## Surface energy, mean nearest-neighbour distance and density of states near the Fermi level of films that contain germanium

For 10 films that contain germanium, we collect here the surface energy, mean nearest-neighbour distance and density of states near the Fermi level as obtained from PBEsol calculations carried out in the unnamed code.

```
crystal            crystal structure    film  surface energy (J/m²)  mean nearest-neighbour distance (Å)  DOS within 0.2 eV of the Fermi level (states/eV per atom)
V3GeN(110)                      Cmcm   5.7 Å                    2.5                               1.9986                                                        0.8
TaSi3Ge2C2(11-20)               P3m1   6.7 Å                    0.9                               2.0250                                                        0.3
Ge7C(010)                         Cm   9.5 Å                    0.9                               2.2071                                                        0.2
CoNiSiGe(001)                 P2_1/m  17.6 Å                    1.9                               2.2715                                                        0.5
NiPdSiGe(100)                 Pmn2_1  10.3 Å                    1.6                               2.3311                                                        0.4
SiGe3SnPb2C(010)                Amm2  20.7 Å                    0.8                               2.3532                                                        0.3
NiPtGe(100)                     Pmmn   7.0 Å                    1.4                               2.3590                                                        0.7
V2Ru3Ge2(11-20)                  R3m   4.1 Å                    2.2                               2.3626                                                        0.9
Pd2SiGe(010)                  Pmc2_1  18.5 Å                    1.8                               2.4404                                                        0.4
Th2SiGe(010)                  Pmc2_1   5.9 Å                    1.5                               2.7902                                                        1.2
```

At one end of the range stands Th2SiGe(010), with a density of states near the Fermi level of 1.2 states/eV per atom, and at the other Ge7C(010), with 0.2 states/eV per atom. In most cases, a crystal with a higher surface energy than another also has a higher density of states near the Fermi level. Among the departures from this tendency is CoNiSiGe(001). Its surface energy of 1.9 J/m² exceeds the 1.5 J/m² of Th2SiGe(010), whereas its density of states near the Fermi level (0.5 states/eV per atom) is lower than the 1.2 states/eV per atom found for Th2SiGe(010). If we separate the 3 crystals that contain carbon from the rest, their mean density of states near the Fermi level is 0.3 states/eV per atom, against 0.7 states/eV per atom for the others.